For 12 crystals of space group Cmm2 I have computed the density, volume per atom and density of states near the Fermi level with PBE, using VASP 6.6.1. The results are collected in the table below. The mean atomic mass is derived from the formula of each crystal and not from the calculations.

| crystal | density (g/cm³) | volume per atom (Å³) | mean atomic mass (u) | DOS within 0.2 eV of the Fermi level (states/eV per atom) |
|---|---|---|---|---|
| MnFeCo2 | 8.39 | 11.3 | 57.2 | 1.3 |
| Zr3HfGe2C2 | 6.11 | 21.1 | 77.7 | 0.8 |
| Ta3Ge2PbC2 | 9.39 | 20.3 | 114.9 | 0.6 |
| Nb3W4Mo | 13.75 | 16.8 | 138.8 | 0.6 |
| Nb2WMo3 | 11.02 | 16.5 | 109.6 | 0.5 |
| NbW2Mo3 | 12.74 | 16.3 | 124.7 | 0.5 |
| NbSi3Ge2C2 | 4.54 | 15.8 | 43.3 | 0.4 |
| NbAu3Te2S2 | 7.79 | 26.7 | 125.4 | 0.3 |
| Zn3Cd3Te2C2 | 6.49 | 20.8 | 81.3 | 0.2 |
| Si5GeC2 | 3.21 | 15.3 | 29.6 | 0.1 |
| Si5Sn2Pb | 4.63 | 26.2 | 73.1 | 0.1 |
| Si5GePb2 | 5.12 | 25.4 | 78.4 | 0.1 |

On the whole, crystals with a higher density also have a higher mean atomic mass, although the rule is not without exceptions. Consider MnFeCo2 and Si5GePb2. The density is 8.39 g/cm³ for MnFeCo2 and 5.12 g/cm³ for Si5GePb2, so MnFeCo2 has the higher density. Its mean atomic mass, however, is lower: 57.2 u, as against 78.4 u. Although its atoms are heavier, Si5GePb2 is the less dense of the two because they take up more room, with a volume per atom of 25.4 Å³ against 11.3 Å³ for MnFeCo2. The density ranges from 3.21 g/cm³ for Si5GeC2 to 13.75 g/cm³ for Nb3W4Mo.

PBE usually gives volumes slightly larger than measured, and so densities slightly too low.